We calculate the effective electron mass and minimum direct gap of 6 crystals that contain germanium with r2SCAN+D3(BJ), using VASP 6.6.1, and collect the results in the table below. The calculations start from structures relaxed with PBE. The mean atomic mass is fixed by the formula and needs no calculation.

| crystal | structure | mean atomic mass (u) | electron mass (mₑ) | minimum direct gap (eV) |
|---|---|---|---|---|
| GeO2 | I-4m2 | 35 | 0.5 | 4.2 |
| Si3GeO8 | C2/m | 24 | 0.4 | 4.3 |
| MgGeO3 | C2/m | 29 | 0.4 | 3.4 |
| GeO2 | I4/mmm | 35 | 0.4 | 3.4 |
| SiGeSn2O8 | P2/m | 39 | 0.2 | 1.8 |
| ZnCdGe2O6 | R3 | 42 | 0.2 | 2.4 |

Crystals with a larger minimum direct gap tend to have a larger effective electron mass as well, although the trend is not strict. Compared with GeO2 (I-4m2), Si3GeO8 has a larger minimum direct gap (4.3 eV against 4.2 eV) but a smaller effective electron mass (0.4 mₑ against 0.5 mₑ), contrary to the trend. Of all crystals listed, Si3GeO8 shows the largest minimum direct gap, at 4.3 eV, while SiGeSn2O8 shows the smallest, at 1.8 eV.